For 20 germanium vacancies, the maximum shift of a host atom and outward shift of the neighbours were calculated with PBEsol using VASP 6.6.1, and the results are given below.

| crystal | crystal structure | defect | max. shift of a host atom (Å) | mean outward shift of neighbours (Å) |
|---|---|---|---|---|
| Si11Ge3 | R3m | Ge vacancy (next to 3 Ge and 1 Si), cell of 41 atoms | 1.89 | −0.536 |
| GePb | zinc blende | Ge vacancy, cell of 31 atoms | 0.48 | −0.483 |
| SiGe2Pb | P3m1 | Ge vacancy (next to 4 Ge), cell of 31 atoms | 0.44 | −0.357 |
| HfSi3Ge2N8 | C2 | Ge vacancy, cell of 27 atoms | 1.17 | −0.290 |
| TiNiGe | Pnma | Ge vacancy, cell of 23 atoms | 0.20 | −0.126 |
| Cr6CdGe | Pm-3 | Ge vacancy, cell of 31 atoms | 0.10 | −0.101 |
| Pt4SiGe | C2/m | Ge vacancy, cell of 23 atoms | 0.11 | −0.088 |
| Mg2Ge | antifluorite | Ge vacancy, cell of 23 atoms | 0.05 | −0.048 |
| Ti5Ge3 | P6_3/mcm | Ge vacancy, cell of 31 atoms | 0.17 | −0.020 |
| Ge2N2O | Cmc2_1 | Ge vacancy, cell of 29 atoms | 0.30 | −0.006 |
| SiGe2SnO8 | Cmm2 | Ge vacancy (site 1 of 2), cell of 23 atoms | 0.16 | 0.085 |
| Ge3PbO8 | Immm | Ge vacancy (site 2 of 2), cell of 23 atoms | 0.47 | 0.096 |
| GeSnO4 | Pnc2 | Ge vacancy, cell of 23 atoms | 0.31 | 0.096 |
| SiGe5N8 | R-3m | Ge vacancy (4-fold site), cell of 27 atoms | 0.18 | 0.151 |
| TiGeO4 | I4_1/a | Ge vacancy, cell of 23 atoms | 0.17 | 0.155 |
| Si3Ge3N8 | R-3m | Ge vacancy (4-fold site), cell of 27 atoms | 0.18 | 0.162 |
| Si2GeC | Pm | Ge vacancy (site 1 of 2), cell of 31 atoms | 0.54 | 0.179 |
| ScNbGe2O8 | I-4 | Ge vacancy (site 1 of 2), cell of 23 atoms | 0.26 | 0.216 |
| MnGeO3 | R-3 | Ge vacancy, cell of 39 atoms | 0.43 | 0.227 |
| Mg2GeSnN4 | Pc | Ge vacancy, cell of 31 atoms | 0.27 | 0.236 |

No clear tendency links the outward shift of the neighbours of these crystals to their maximum shift of a host atom. The mean outward shift of the neighbours is −0.248 Å among the 3 crystals that contain lead and 0.017 Å among the others.